### Calculated band gap, ionisation energy and electron affinity of films with (111) faces

We calculate the band gap, ionisation energy and electron affinity of 9 films with (111) faces with LDA, using CP2K 2026.2, and collect the values in the table below.

```
crystal        crystal structure                    film  band gap (eV)  ionisation energy (eV)  electron affinity (eV)
Mg2C(111)           antifluorite                  18.8 Å           1.18                     2.8                     1.7
Ge(111)                  diamond         9.9 Å, H-capped           0.66                     4.0                     3.4
Na2Te(111)          antifluorite                  16.4 Å           2.05                     4.4                     2.3
Si(111)                  diamond        12.6 Å, H-capped           0.93                     4.7                     3.8
Ag2O(111)                  Pn-3m                  10.9 Å           0.38                     5.4                     5.0
CaCl2(111)              fluorite                   7.6 Å           5.05                     7.5                     2.5
Ca3Br2F4(111)                  –  9 Å, Br at the surface           4.30                     8.0                     3.7
CaF2(111)                      –   9 Å, F at the surface           6.78                     8.3                     1.5
Ca3Cl2F4(111)                  –  9 Å, Cl at the surface           5.54                     9.1                     3.5
```

Ca3Cl2F4(111) has the highest ionisation energy in the table, at 9.1 eV, and Mg2C(111) the lowest, at 2.8 eV. A higher ionisation energy tends to go with a larger band gap in this table. Ag2O(111) departs from this tendency: its ionisation energy is higher than that of Mg2C(111) (5.4 eV against 2.8 eV), yet its band gap is smaller (0.38 eV against 1.18 eV). The 4 crystals that contain calcium have a mean ionisation energy of 8.2 eV, the others a mean of 4.3 eV.